### Maximum shift of a host atom and outward shift of the neighbours of point defects in crystals that contain sulfur from calculation

Using MACE 0.3.16, we computed the maximum shift of a host atom and outward shift of the neighbours of 10 point defects in crystals that contain sulfur at the MACE-MPA-0 level. The results are listed in the table.

```
crystal     crystal structure                                                                                     defect  max. shift of a host atom (Å)  mean outward shift of neighbours (Å)
Sn4Se7S                     –                                          Sn vacancy (site 4 of 4), sheet, cell of 35 atoms                          1.269                                  0.17
Hf2Te3S3                    –                                    Te-on-S antisite (site 3 of 3), sheet, cell of 32 atoms                          0.510                                  0.21
NaLiS2                   P3m1                                                 Li vacancy (site 2 of 4), cell of 47 atoms                          0.263                                  0.17
ZrS2                        –                                                  S-on-Zr antisite, sheet, cell of 36 atoms                          0.225                                  0.00
ZnCdSeS                  P3m1               Se-on-S antisite, −1.5% biaxial strain in the (0001) plane, cell of 36 atoms                          0.167                                  0.10
Sn4Te2SeS                P2/m  S-on-Te antisite (site 1 of 2), −1.5% biaxial strain in the (001) plane, cell of 32 atoms                          0.159                                 −0.15
ZnCd3S4                 P-43m                                                               Cd vacancy, cell of 31 atoms                          0.159                                 −0.15
Ga2Cu2SeS3                 C2                                                               Cu vacancy, cell of 31 atoms                          0.137                                 −0.06
Zn2SeS                  P-4m2                Se-on-S antisite, −0.8% biaxial strain in the (001) plane, cell of 32 atoms                          0.094                                  0.09
Cd2SeS                   P3m1                                           S-on-Cd antisite (next to 4 S), cell of 32 atoms                          0.085                                 −0.02
```

A larger maximum shift of a host atom is, for most of the crystals, accompanied by a larger outward shift of the neighbours. Comparing the S-on-Te antisite in Sn4Te2SeS and the Se-on-S antisite in Zn2SeS shows a deviation from this behaviour, since the S-on-Te antisite in Sn4Te2SeS combines a larger maximum shift of a host atom (0.159 Å against 0.094 Å) with an outward shift of the neighbours that is smaller (−0.15 Å against 0.09 Å).